Below are the defect formation energy and maximum shift of a host atom of 8 point defects in crystals that contain indium. All values were calculated with PBEsol, using GPAW.

| crystal | crystal structure | defect | defect formation energy (eV) | max. shift of a host atom (Å) |
|---|---|---|---|---|
| AlIn2P3 | P3m1 | Ar interstitial, cell of 25 atoms | 4.08 | 1.555 |
| Zn2In2S5 | – | In vacancy (4-fold site), sheet, cell of 35 atoms | 1.76 | 0.453 |
| GaInAs2 | P-4m2 | Ga interstitial, cell of 33 atoms | 2.10 | 0.091 |
| In2CdO4 | spinel | In-on-Cd antisite, cell of 28 atoms | −0.42 | 0.070 |
| Li2InIr | F-43m | In-on-Li antisite (next to 4 Ir and 4 Li), cell of 32 atoms | −0.55 | 0.061 |
| In2CdSe4 | I-4 | In-on-Cd antisite, cell of 35 atoms | 0.72 | 0.051 |
| InN | zinc blende | N vacancy, cell of 31 atoms | 1.41 | 0.048 |
| Y3InP4 | Pm-3m | Y-on-In antisite, cell of 32 atoms | −3.64 | 0.005 |

In the table, the Ar interstitial in AlIn2P3 has the largest maximum shift of a host atom, at 1.555 Å, and the Y-on-In antisite in Y3InP4 has the smallest maximum shift of a host atom, at 0.005 Å. A higher defect formation energy generally goes with a larger maximum shift of a host atom. The N vacancy in InN and the In-on-Cd antisite in In2CdO4 run against this tendency. The N vacancy in InN has the higher defect formation energy, 1.41 eV against −0.42 eV, but its maximum shift of a host atom, 0.048 Å, is smaller than the 0.070 Å of the In-on-Cd antisite in In2CdO4. The defects considered carry no charge, and the reference for exchanged atoms is the pure elements.